# Crystals of the CsCl type: computed maximum zone-centre phonon frequency without LO shift, Fermi velocity and band gap

Listed below are the maximum zone-centre phonon frequency without LO shift, Fermi velocity and band gap of 7 crystals of the CsCl type. The values were calculated with VASP at the PBE+D3(BJ) level.

```
crystal  max. phonon at Γ, no LO shift (cm⁻¹)  mean Fermi velocity (×10⁵ m/s)  band gap (eV)
SrMg                                    176.1                            4.71          0.000
SrLi                                    240.8                            4.91          0.000
SrCd                                    107.7                            5.76          0.000
SrHg                                     91.8                            6.35          0.000
LuAu                                     93.7                            7.12          0.000
LiAg                                    353.9                            9.02          0.000
MgAg                                    218.6                           12.77          0.000
```

The upper end of the maximum zone-centre phonon frequency without LO shift range is occupied by LiAg (353.9 cm⁻¹) and the lower end by SrHg (91.8 cm⁻¹). The maximum zone-centre phonon frequency without LO shift and the Fermi velocity of the listed crystals do not appear to be correlated in any clear way.